We calculated the effective hole mass and band gap of 11 crystals that contain nitrogen with LDA, using SIESTA, and the results are given below. Before these calculations, the crystal structures were relaxed with r2SCAN. Unlike the other columns, the mean atomic mass was fixed by the formula alone.

```json
[
  {"crystal": "HfGeN2O (Cc)", "hole mass (mₑ)": 2.71, "band gap (eV)": 3.407, "mean atomic mass (u)": 59.03},
  {"crystal": "Zn3WN4 (Pmn2_1)", "hole mass (mₑ)": 1.38, "band gap (eV)": 2.686, "mean atomic mass (u)": 54.50},
  {"crystal": "ZnCd2WN4 (Pc)", "hole mass (mₑ)": 1.29, "band gap (eV)": 1.538, "mean atomic mass (u)": 66.26},
  {"crystal": "ZnCd5W2N8 (P1)", "hole mass (mₑ)": 1.29, "band gap (eV)": 1.359, "mean atomic mass (u)": 69.20},
  {"crystal": "Hf3Ge3N8 (P-6)", "hole mass (mₑ)": 1.22, "band gap (eV)": 1.509, "mean atomic mass (u)": 61.82},
  {"crystal": "YScIn2N4 (R-3m)", "hole mass (mₑ)": 0.60, "band gap (eV)": 1.826, "mean atomic mass (u)": 52.44},
  {"crystal": "Ga3AlN4 (Cm)", "hole mass (mₑ)": 0.52, "band gap (eV)": 2.496, "mean atomic mass (u)": 36.52},
  {"crystal": "Y2Sc4Al3InN10 (C2/m)", "hole mass (mₑ)": 0.51, "band gap (eV)": 0.885, "mean atomic mass (u)": 34.67},
  {"crystal": "Y2Sc4AlGaN8 (P1)", "hole mass (mₑ)": 0.51, "band gap (eV)": 0.427, "mean atomic mass (u)": 35.40},
  {"crystal": "Sc3GaN4 (C2/m)", "hole mass (mₑ)": 0.46, "band gap (eV)": 0.456, "mean atomic mass (u)": 32.58},
  {"crystal": "YGa2N3 (C2/c)", "hole mass (mₑ)": 0.41, "band gap (eV)": 1.635, "mean atomic mass (u)": 45.06}
]
```

The smallest effective hole mass in the table belonged to YGa2N3 (0.41 mₑ), the largest to HfGeN2O (2.71 mₑ). As a tendency, crystals with a higher mean atomic mass also showed a larger effective hole mass. ZnCd5W2N8 and HfGeN2O went against this. ZnCd5W2N8 had the higher mean atomic mass, 69.20 u against 59.03 u, but its effective hole mass, 1.29 mₑ, was smaller than the 2.71 mₑ of HfGeN2O. The tendency also failed for YGa2N3 and Y2Sc4Al3InN10. Here YGa2N3 was the crystal with the higher mean atomic mass, 45.06 u compared with 34.67 u, and still its effective hole mass was smaller than that of Y2Sc4Al3InN10: 0.41 mₑ against 0.51 mₑ. Taken as a group, the 4 crystals that contain gallium averaged 0.47 mₑ in effective hole mass, the remaining ones 1.29 mₑ.

Calculations of this kind do not tell whether every crystal here can be made. Some of them exist only on paper.